We calculated the change in volume per atom and distance to the site's neighbours of 14 chlorine-doped crystals. The calculations used PBEsol and were run in the unnamed plane-wave code.

```
crystal      crystal structure                      defect  change in volume (%)  mean distance to neighbours (Å)
SiGeO4                    Cmmm  Cl-doped, cell of 24 atoms                 8.932                             2.19
Sr2NbAlO6                Fm-3m  Cl-doped, cell of 40 atoms                 3.455                             2.25
Ti7WC4                     R3m  Cl-doped, cell of 24 atoms                 2.189                             2.27
ZnWO4                     P2/c  Cl-doped, cell of 24 atoms                 6.585                             2.28
MgSiN2                  Pna2_1  Cl-doped, cell of 32 atoms                 5.534                             2.29
PdS                     P4_2/m  Cl-doped, cell of 32 atoms                 0.701                             2.41
OsS2                      Pa-3  Cl-doped, cell of 48 atoms                 0.370                             2.42
Hf3CN2                    Immm  Cl-doped, cell of 30 atoms                 2.591                             2.50
Zn5HgSeS5                 P3m1  Cl-doped, cell of 48 atoms                 1.433                             2.55
Mg2BiAsO6                 Cmcm  Cl-doped, cell of 40 atoms                 3.169                             2.61
Zn5CdTe3Se3               P3m1  Cl-doped, cell of 36 atoms                 1.476                             2.64
MgTe                       R3m  Cl-doped, cell of 24 atoms                −1.007                             2.67
ZnHgSeS                   Pmm2  Cl-doped, cell of 32 atoms                 1.327                             2.75
ThSiS                   I4/mmm  Cl-doped, cell of 30 atoms                 0.113                             2.94
```

The distance to the site's neighbours is largest for Cl-doped ThSiS (2.94 Å) and smallest for Cl-doped SiGeO4 (2.19 Å). The change in volume per atom and the distance to the site's neighbours tend to move in opposite directions. A larger change in volume per atom usually comes with a smaller distance to the site's neighbours. An exception to the trend: Cl-doped Mg2BiAsO6 has a larger change in volume per atom than Cl-doped PdS (3.169 % against 0.701 %), but a larger distance to the site's neighbours (2.61 Å against 2.41 Å). The 4 crystals that contain oxygen have a mean distance to the site's neighbours of 2.33 Å. The others have a mean of 2.54 Å.